Computed values of effective electron mass, effective hole mass and minimum direct gap for crystals that contain zinc

The table below lists the effective electron mass, effective hole mass and minimum direct gap of 15 crystals that contain zinc, calculated with mBJ in VASP 6.6.1. The crystal structures were relaxed beforehand with r2SCAN. The mean atomic mass is derived from the formula alone and does not come from the calculations.

| crystal | electron mass (mₑ) | mean atomic mass (u) | hole mass (mₑ) | minimum direct gap (eV) |
|---|---|---|---|---|
| MgZn2SeS2 (I-4m2) | 0.27 | 49.7 | 0.65 | 3.530 |
| ZnHgTeSe (P3m1) | 0.09 | 118.1 | 0.21 | 0.525 |
| Mg4Zn3O7 (R-3m) | 0.46 | 29.0 | 1.58 | 4.263 |
| Zn2PHS5 (P-1) | 1.51 | 35.9 | 1.56 | 3.217 |
| NaZn2AlTe4 (I-42m) | 0.21 | 86.4 | 0.50 | 2.277 |
| MgZnSe2 (Cm) | 0.23 | 61.9 | 0.60 | 3.397 |
| Na2Zn2O3 (P2_1/c) | 0.43 | 32.1 | 1.27 | 3.212 |
| MgZnTe2 (Cm) | 0.22 | 86.2 | 0.46 | 2.809 |
| Zn2AlAgSe4 (I-42m) | 0.20 | 72.7 | 0.73 | 2.374 |
| MgZn4O5 (P6_3mc) | 0.37 | 36.6 | 1.47 | 2.896 |
| ZnPbS2 (P3m1) | 0.60 | 84.2 | 0.75 | 2.289 |
| Zn2CdHg2S5 (Imm2) | 0.23 | 80.5 | 0.55 | 1.856 |
| Mg3Zn3Al4N8 (C2) | 0.29 | 27.2 | 1.27 | 3.282 |
| Mg2ZnO3 (P-6m2) | 0.44 | 27.0 | 2.70 | 4.213 |
| Zn2BeSeS2 (I-4m2) | 0.27 | 47.1 | 0.53 | 3.755 |

The largest minimum direct gap in the table belongs to Mg4Zn3O7, at 4.263 eV. The smallest belongs to ZnHgTeSe, at 0.525 eV. On the whole, the minimum direct gap is smaller where the mean atomic mass is higher, though the tendency is not strict. Comparing MgZn2SeS2 with Na2Zn2O3 gives a counterexample. The mean atomic mass is higher for MgZn2SeS2 (49.7 u against 32.1 u), while the minimum direct gap is larger (3.530 eV against 3.212 eV). The mean minimum direct gap is 1.870 eV among the 3 crystals that contain tellurium and 3.190 eV among those that do not.